The table below lists the mean nearest-neighbour distance and Fermi velocity of 8 crystals of three elements, all calculated with r2SCAN+D4 in VASP.

```
crystal  structure  mean nearest-neighbour distance (Å)  mean Fermi velocity (×10⁵ m/s)
TlAgSe2      I-4m2                                2.735                           5.293
InAgSe2       R-3m                                2.795                           3.784
CsNO          Amm2                                1.893                           1.774
In2AsP        R-3m                                2.765                           6.808
AgSbSe2     P4/mmm                                2.801                           4.033
LiMg2Ag    Heusler                                2.861                          11.037
CsSN          Amm2                                2.079                           3.056
CsSeN         Amm2                                2.173                           3.263
```

Looking down the column, LiMg2Ag has the highest Fermi velocity in the table (11.037 ×10⁵ m/s), while CsNO has the lowest (1.774 ×10⁵ m/s). As a general pattern, the mean nearest-neighbour distance tends to be larger where the Fermi velocity is higher. Some crystals may not follow it. Not every pair follows it. Compare TlAgSe2 and InAgSe2: the Fermi velocity of TlAgSe2 is 5.293 ×10⁵ m/s, that of InAgSe2 is 3.784 ×10⁵ m/s, but for the mean nearest-neighbour distance we find 2.735 Å for TlAgSe2 and 2.795 Å for InAgSe2, so the mean nearest-neighbour distance of TlAgSe2 is smaller.